**Films with (101) faces: work function, density of states near the Fermi level and net spin moment per atom**

For 9 films with (101) faces, the work function, density of states near the Fermi level and net spin moment per atom were calculated with r2SCAN using VASP, and the results are given below. The geometries had been relaxed with a different method, PBEsol, prior to these calculations.

```
crystal        crystal structure    film  work function (eV)  DOS within 0.2 eV of the Fermi level (states/eV per atom)  net moment per atom (μB)
CsFe2As2(101)             I4/mmm   7.2 Å                 3.4                                                       0.58                      0.75
FeBi2(101)                I4/mcm   4.4 Å                 3.9                                                       0.61                      0.98
SrCo2As2(101)             I4/mmm   7.4 Å                 4.0                                                       0.43                      0.06
BaMn2Sb2(101)             I4/mmm   4.2 Å                 4.1                                                       0.44                      1.62
LaCo2P2(101)              I4/mmm   7.1 Å                 4.2                                                       0.55                      0.00
FeSn2(101)                I4/mcm   4.1 Å                 4.3                                                       0.61                      0.81
MnSn2(101)                I4/mcm  10.3 Å                 4.3                                                       0.58                      0.97
SrCo2P2(101)              I4/mmm  10.6 Å                 4.4                                                       0.54                      0.03
MnAl(101)                 P4/mmm   6.4 Å                 4.7                                                       0.57                      1.50
```

The largest net spin moment per atom was found for BaMn2Sb2(101), at 1.62 μB. The smallest net spin moment per atom belonged to LaCo2P2(101), at 0.00 μB. The net spin moment per atom showed no clear dependence on density of states near the Fermi level across the table. The 3 crystals that contain cobalt had a mean net spin moment per atom of 0.03 μB, the others one of 1.10 μB.